## Results for crystals of space group Pmm2 that contain phosphorus: density of states near the Fermi level, formation energy and volume per atom

Calculations with PBEsol in VASP 6.6.1 yield the density of states near the Fermi level, formation energy and volume per atom of the 9 crystals of space group Pmm2 that contain phosphorus in the table.

\begin{tabular}{lrrr}
\hline
crystal & DOS within 0.2 eV of the Fermi level (states/eV per atom) & formation energy (eV/atom) & volume per atom (Å³) \\
\hline
Mn2CuAgP2 & 0.308 & -0.0946 & 13.22 \\
Cu3Ag3SnP & 0.241 & 0.0999 & 15.21 \\
Cu3AsP & 0.484 & 0.0743 & 15.76 \\
AlGaB2P4 & 0.289 & 0.2875 & 15.87 \\
Cu3SbP & 0.344 & 0.0642 & 16.50 \\
Al3GaP4 & 0.214 & -0.2442 & 19.57 \\
GaIn3BiP3 & 0.067 & -0.1057 & 26.47 \\
In4Sb2PN & 0.178 & 0.0958 & 26.48 \\
Ga2In2Bi3P & 0.105 & 0.0193 & 31.26 \\
\hline
\end{tabular}

At the extremes of density of states near the Fermi level stand Cu3AsP with 0.484 states/eV per atom and GaIn3BiP3 with 0.067 states/eV per atom. As a tendency, crystals whose density of states near the Fermi level is higher have a smaller volume per atom. A counterexample is Cu3SbP, whose density of states near the Fermi level of 0.344 states/eV per atom is higher than the 0.241 states/eV per atom of Cu3Ag3SnP, while its volume per atom, 16.50 Å³, is larger than the 15.21 Å³ found for Cu3Ag3SnP.